**Results for crystals of three elements: bulk modulus, shear modulus, longitudinal speed of sound and density**

Listed below are 15 crystals of three elements with their bulk modulus, shear modulus, longitudinal speed of sound and density. All values were calculated with r2SCAN in the unnamed plane-wave code.

| crystal | structure | bulk modulus (GPa) | shear modulus (GPa) | longitudinal speed of sound (km/s) | density (g/cm³) |
|---|---|---|---|---|---|
| KPdF3 | cubic perovskite | 80.95 | 20.88 | 4.96 | 4.4 |
| GaIn2Sb3 | Imm2 | 45.95 | 25.44 | 3.78 | 5.6 |
| LaPtSb | P-6m2 | 95.66 | 30.79 | 3.73 | 9.9 |
| Y2InCu | P4/mmm | 67.77 | 34.90 | 4.32 | 6.1 |
| Ti3Co4Ag | R-3m | 191.63 | 52.37 | 5.76 | 7.9 |
| Al4Ni3Ag | P4/mmm | 157.76 | 68.76 | 6.26 | 6.4 |
| In5BN6 | P31m | 161.95 | 71.75 | 6.12 | 6.9 |
| TiAl2Cu | P4/mmm | 127.23 | 84.08 | 7.10 | 4.7 |
| NiPtAs4 | P2_1/c | 136.23 | 87.23 | 5.30 | 9.0 |
| VSiC2 | P3m1 | 218.42 | 106.55 | 9.58 | 3.9 |
| AlGa3O6 | R3 | 239.82 | 115.71 | 8.17 | 5.9 |
| AlCo2W | P4/mmm | 250.22 | 154.33 | 6.33 | 11.4 |
| V4SiC3 | P6_3/mmc | 253.98 | 158.57 | 9.18 | 5.5 |
| Ti3NbN4 | Pm-3m | 304.65 | 206.55 | 9.69 | 6.2 |
| Ta4NbN5 | P-6m2 | 355.00 | 254.38 | 7.13 | 13.6 |

The shear modulus ranges from 20.88 GPa for KPdF3 to 254.38 GPa for Ta4NbN5. The shear modulus and the bulk modulus broadly rise together: the crystals with a higher shear modulus mostly have a higher bulk modulus.

An exception is seen with TiAl2Cu and Ti3Co4Ag: TiAl2Cu has the higher shear modulus (84.08 GPa against 52.37 GPa), yet its bulk modulus (127.23 GPa) is lower than that of Ti3Co4Ag (191.63 GPa). For the 3 crystals that contain nitrogen, the mean shear modulus is 177.56 GPa. For the remaining ones, it is 78.30 GPa.